### Results for crystals that contain chlorine: heat capacity at 300 K and entropy at 298 K

In the table, calculated values of the heat capacity at 300 K and entropy at 298 K are given for 11 crystals that contain chlorine. The calculations were performed with UPET 0.3.1 at the PET-OMAD-S level.

| crystal | structure | isobaric heat capacity at 300 K (J/(K·mol of atoms)) | entropy at 298 K (J/(K·mol of atoms)) |
|---|---|---|---|
| CsCl | rock salt | 26.5 | 52.81 |
| Cu4I3Cl | P-43m | 24.8 | 43.43 |
| NaAgCl2 | P4/mmm | 25.6 | 42.08 |
| Ba3SrCl8 | Pm-3m | 25.0 | 41.47 |
| BaSr3Cl8 | Pm-3m | 25.0 | 39.41 |
| BaClF | P4/nmm | 24.6 | 36.33 |
| K2HCl | P4/mmm | 22.8 | 36.00 |
| Ca2PCl | R-3m | 24.1 | 32.64 |
| Sr4H4Br3Cl | I4mm | 19.5 | 29.40 |
| SrHCl | P4/nmm | 18.9 | 26.05 |
| Ca2NCl | R-3m | 22.7 | 25.55 |

The extremes of the heat capacity at 300 K are given by CsCl with 26.5 J/(K·mol of atoms) at the upper end and by SrHCl with 18.9 J/(K·mol of atoms) at the lower end. Crystals with a higher entropy at 298 K tend to have a higher heat capacity at 300 K as well. Not every pair fits. For Cu4I3Cl the entropy at 298 K is 43.43 J/(K·mol of atoms) and the heat capacity at 300 K is 24.8 J/(K·mol of atoms). For Ba3SrCl8 they are 41.47 J/(K·mol of atoms) and 25.0 J/(K·mol of atoms). The heat capacity at 300 K of Cu4I3Cl is lower, although its entropy at 298 K is higher.